### The mean nearest-neighbour distance, band gap and effective electron mass of crystals of three elements from calculation

Listed in the table are the mean nearest-neighbour distance, band gap and effective electron mass of 14 crystals of three elements, computed with r2SCAN using the VASP 6.6.1 code.

\begin{tabular}{lrrr}
\hline
crystal & mean nearest-neighbour distance (Å) & band gap (eV) & electron mass (mₑ) \\
\hline
KHF2 (R-3m) & 1.52 & 7.4 & 0.7 \\
ScVO4 (Cmcm) & 1.77 & 3.4 & 1.2 \\
Si3Sn3N8 (Pm) & 1.81 & 1.9 & 0.3 \\
YCO (C2/m) & 1.91 & 3.4 & 0.8 \\
ScNbO4 (P2/c) & 1.94 & 4.0 & 1.7 \\
Ca2SiO4 (I4/mmm) & 1.95 & 4.9 & 0.6 \\
YAl4N5 (I4/m) & 1.97 & 3.0 & 0.4 \\
TaAgO3 (R-3c) & 2.08 & 2.2 & 0.5 \\
ZnSnP2 (I-42d) & 2.41 & 1.3 & 0.1 \\
Mg3Se2S (Cmc2\_1) & 2.49 & 3.6 & 0.2 \\
Zn2Cd3Se5 (R3m) & 2.54 & 1.1 & 0.1 \\
NaCuBr2 (R-3m) & 2.77 & 1.8 & 0.3 \\
Sr3AlAs3 (Cmce) & 2.77 & 1.3 & 0.5 \\
Cs2PbCl6 (Fm-3m) & 2.81 & 1.7 & 0.5 \\
\hline
\end{tabular}

Of all the crystals in the table, Cs2PbCl6 has the largest mean nearest-neighbour distance, at 2.81 Å, and KHF2 the smallest mean nearest-neighbour distance, at 1.52 Å. Crystals with a larger mean nearest-neighbour distance tend to have a smaller band gap, although the trend is not strict. Look at Mg3Se2S and Si3Sn3N8 to see that the rule is not strict: Mg3Se2S has a larger mean nearest-neighbour distance (2.49 Å against 1.81 Å), but a larger band gap (3.6 eV against 1.9 eV).